### Table of formation energy, mean nearest-neighbour distance and density for crystals of space group R3m

This table contains 8 crystals of space group R3m. Their formation energy, mean nearest-neighbour distance and density were not taken from experiment but calculated with rev-vdW-DF2 in VASP. The mean atomic mass is not a calculated result but follows directly from the chemical formula.

```
crystal,formation energy (eV/atom),mean nearest-neighbour distance (Å),density (g/cm³),mean atomic mass (u)
SnC,1.21,2.169,6.2,65.4
Si3Ge2C5,0.46,1.815,4.0,29.0
NbSiC2,0.36,1.767,4.7,36.3
GaB3As2N2,-0.13,1.757,5.1,35.0
Ga3Sb2As2N3,-0.15,2.108,6.3,64.5
InBiSb2Te6,-0.18,3.049,6.8,133.3
SnPbTeSe,-0.43,3.086,7.2,133.1
BePbTeS,-0.52,2.373,6.8,94.0
```

Among the listed crystals, the formation energy of SnC is highest and that of BePbTeS is lowest, with 1.21 eV/atom and -0.52 eV/atom respectively. Crystals with a higher formation energy tend to have a lower density. One deviation is found for SnC and NbSiC2. The formation energy is 1.21 eV/atom for SnC and 0.36 eV/atom for NbSiC2, while the density is 6.2 g/cm³ and 4.7 g/cm³, so the density of SnC is higher despite its higher formation energy. The 3 crystals that contain carbon have a mean formation energy of 0.68 eV/atom, the remaining ones a mean of -0.28 eV/atom.